Mean nearest-neighbour distance and effective electron mass in crystals of space group Cmmm

Below are 12 crystals of space group Cmmm. For each, the table gives mean nearest-neighbour distance and effective electron mass, calculated with r2SCAN in VASP.

| crystal | mean nearest-neighbour distance (Å) | electron mass (mₑ) |
|---|---|---|
| ScNbO4 | 1.9973 | 0.87 |
| Zr2HfPb3S9 | 2.5745 | 0.33 |
| SiSn3O8 | 1.9063 | 0.25 |
| Hf3TiO8 | 2.1332 | 1.51 |
| HfGeO4 | 1.9354 | 0.36 |
| Hf2SiGeO8 | 1.8671 | 0.44 |
| Sr3HfSn2O9 | 2.1992 | 0.32 |
| Sc3InN4 | 2.2510 | 0.34 |
| Mg5ZnO6 | 2.0945 | 0.35 |
| YNbO4 | 2.0231 | 0.89 |
| TaNbAl2O8 | 1.9377 | 0.94 |
| SrSeS | 2.5559 | 0.74 |

Zr2HfPb3S9 has the largest mean nearest-neighbour distance in the table, at 2.5745 Å. Hf2SiGeO8 has the smallest mean nearest-neighbour distance, at 1.8671 Å. Knowing the effective electron mass of a crystal here does not help predict its mean nearest-neighbour distance.